### Crystals that contain calcium: volume per atom and elastic constant C13

Below are the volume per atom and elastic constant C13 of 12 crystals that contain calcium. We calculated them with PET-OMat-S, using UPET 0.3.1. One column is different: the mean atomic mass is taken from the formula, not from the calculations.

| crystal | structure | volume per atom (Å³) | mean atomic mass (u) | C13 (GPa) |
|---|---|---|---|---|
| Ca3Ag3As2P | P-6 | 21.312 | 69 | 38.51 |
| CaCu2S2 | I4/mmm | 16.860 | 46 | 49.68 |
| Ca3Mn2O8 | R-3m | 12.849 | 28 | 74.63 |
| Ca3Ag3AsP2 | P-6 | 20.746 | 65 | 38.39 |
| Ca3Gd2Mg3 | R-3m | 32.295 | 63 | 10.28 |
| CaZn3Cd2O6 | P3m1 | 14.802 | 46 | 75.45 |
| CaCdGeSe3 | P-6 | 27.553 | 77 | 14.47 |
| CaLi3MnAs3 | R-3 | 19.766 | 43 | 28.14 |
| CaHfN2 | P4/nmm | 15.909 | 62 | 85.67 |
| CaZn3Ga | I4mm | 19.475 | 61 | 47.37 |
| CaHfAu10 | P6/mmm | 20.512 | 182 | 81.46 |
| CaHgSn2 | P4/mmm | 26.422 | 120 | 25.02 |

CaHfN2 has the highest elastic constant C13 in the table, at 85.67 GPa. Ca3Gd2Mg3 has the lowest elastic constant C13, at 10.28 GPa. Crystals with a larger volume per atom tend to have a lower elastic constant C13. The rule is not strict. Compare CaHfAu10 and CaCu2S2. CaHfAu10 has the larger volume per atom, 20.512 Å³ against 16.860 Å³. But its elastic constant C13, 81.46 GPa, is higher than the 49.68 GPa of CaCu2S2. The same happens with Ca3Ag3As2P and CaLi3MnAs3. Of the two, Ca3Ag3As2P has the larger volume per atom: 21.312 Å³ as against 19.766 Å³. But the elastic constant C13 of Ca3Ag3As2P is higher than that of CaLi3MnAs3, at 38.51 GPa as against 28.14 GPa. Ca3Ag3AsP2 and CaHfAu10 have almost the same volume per atom: 20.746 Å³ and 20.512 Å³. Their elastic constant C13 differs clearly, 38.39 GPa against 81.46 GPa.